For 6 crystals of space group P4/mmm that contain oxygen we have calculated the degrees of spin polarisation near the Fermi level with RPBE, using SIESTA, and the results are collected in the following table. The structures used here are not relaxed with the present method but had been relaxed earlier with PBE. The mean atomic mass in the table is not a result of the calculations. It follows directly from the formula.

```
crystal    mean atomic mass (u)  degree of spin polarisation (%)
La2AlFeO6                    46                             49.7
LaYFe2O6                     44                             54.0
Sr2ZrRuO6                    46                             62.1
LaCrSO2                      51                             93.8
BaSrRu2O6                    52                              0.2
LaFeSO2                      52                             56.0
```

The degree of spin polarisation near the Fermi level spans a range from 0.2 % for BaSrRu2O6 up to 93.8 % for LaCrSO2. One looks in vain here for a clear link between the degree of spin polarisation near the Fermi level and the mean atomic mass.